For 6 crystals that contain bromine, the band gaps were calculated with PBE+U, using VASP 6.6.1, and are listed below. All calculations start from structures relaxed earlier with PBE. The mean atomic mass is taken from the formula, not calculated.

<table>
<tr><th>crystal</th><th>structure</th><th>mean atomic mass (u)</th><th>band gap (eV)</th></tr>
<tr><td>CuAgBr2</td><td>R3m</td><td>83</td><td>1.184</td></tr>
<tr><td>Cs3CoBr5</td><td>I4/mcm</td><td>95</td><td>2.827</td></tr>
<tr><td>CoH4BrClO2</td><td>Cm</td><td>23</td><td>2.855</td></tr>
<tr><td>NiH4BrClO2</td><td>Cm</td><td>23</td><td>2.882</td></tr>
<tr><td>MnH4BrClO2</td><td>Cm</td><td>23</td><td>3.579</td></tr>
<tr><td>MgH4BrClO2</td><td>Cm</td><td>20</td><td>4.403</td></tr>
</table>

The band gap is largest for MgH4BrClO2, at 4.403 eV, and smallest for CuAgBr2, at 1.184 eV. In most cases, a larger band gap goes with a lower mean atomic mass.

Compared with CuAgBr2, Cs3CoBr5 has a larger band gap (2.827 eV against 1.184 eV) but a mean atomic mass that is higher (95 u against 83 u). This pair runs against the tendency. A similar band gap does not imply a similar mean atomic mass: Cs3CoBr5 has 2.827 eV and 95 u, NiH4BrClO2 has 2.882 eV and 23 u.